The values below were calculated, not measured. They cover band gap, density and mean nearest-neighbour distance for 8 crystals of space group P6_3mc that contain nitrogen and were obtained with LDA in SIESTA 5.4.2.

```
crystal,band gap (eV),density (g/cm³),mean nearest-neighbour distance (Å)
RuWCN,0.00,12.81,2.05
MoN,0.00,9.38,2.13
RuMoCN,0.00,9.35,2.05
AgSnN,0.00,8.58,2.31
LiSnN,0.88,5.26,2.19
NaSnN,1.14,5.09,2.29
CuTeCN,1.52,4.00,1.57
CuCSN,1.72,3.12,1.47
```

The density ranged from 3.12 g/cm³ for CuCSN to 12.81 g/cm³ for RuWCN. A tendency showed between density and band gap: as one rose, the other mostly fell.

As is usual for LDA, the band gaps here are expected to be smaller than measured. The densities here are probably slightly too high, since LDA usually gives volumes slightly smaller than measured.